Calculated effective electron mass, mean nearest-neighbour distance and band gap for crystals that contain scandium

Listed here are 6 crystals that contain scandium with their effective electron mass, mean nearest-neighbour distance and band gap, as calculated with revPBE in VASP 6.6.1. Unlike the other columns, the mean atomic mass comes from the formula and not from any calculation.

```
crystal   structure  electron mass (mₑ)  mean nearest-neighbour distance (Å)  mean atomic mass (u)  band gap (eV)
ScGaO3          R32               0.421                                 2.03                  32.5            3.6
YScGa2O6         R3               0.383                                 2.04                  36.9            3.3
YSc2InN4     I4/mmm               0.340                                 2.34                  43.7            0.7
YSc2GaN4     I4/mmm               0.325                                 2.21                  38.1            0.6
YSc2AlN4     I4/mmm               0.272                                 2.16                  32.7            0.5
Sc2AlN3      I4/mmm               0.232                                 2.11                  26.5            0.4
```

The mean nearest-neighbour distance ranges from 2.03 Å for ScGaO3 to 2.34 Å for YSc2InN4. A larger mean nearest-neighbour distance mostly goes with a higher mean atomic mass in this table. Compare YSc2AlN4 and YScGa2O6. Although the mean nearest-neighbour distance of YSc2AlN4 (2.16 Å) is larger than that of YScGa2O6 (2.04 Å), the mean atomic mass of YSc2AlN4 (32.7 u) is lower than that of YScGa2O6 (36.9 u).